# Calculated minimum direct gaps of crystals that contain aluminium

Using CP2K with LDA, we computed minimum direct gaps for 8 crystals that contain aluminium. The values follow. Structures were relaxed beforehand with r2SCAN+rVV10. The column of mean atomic mass needs no calculation, since the formula fixes it.

| crystal | minimum direct gap (eV) | mean atomic mass (u) |
|---|---|---|
| Al3B5P2N6 (P3m1) | 0.212 | 17.56 |
| AlB2PN2 (Amm2) | 0.808 | 17.93 |
| AlBN2 (P3m1) | 1.909 | 16.45 |
| AlBN2 (P-62m) | 2.583 | 16.45 |
| AlB2N3 (Cm) | 2.885 | 15.10 |
| AlBN2 (Pmm2) | 2.958 | 16.45 |
| AlBN2 (C2/m) | 3.120 | 16.45 |
| AlB2N3 (Cmcm) | 3.294 | 15.10 |

A higher mean atomic mass mostly goes with a smaller minimum direct gap. One case against the tendency is AlBN2 (C2/m) versus AlB2N3 (Cm): mean atomic mass 16.45 u against 15.10 u, but minimum direct gap 3.120 eV against 2.885 eV, so the minimum direct gap of AlBN2 (C2/m) is larger. Of all entries, AlB2N3 (Cmcm) has the largest minimum direct gap, at 3.294 eV, and Al3B5P2N6 the smallest, at 0.212 eV.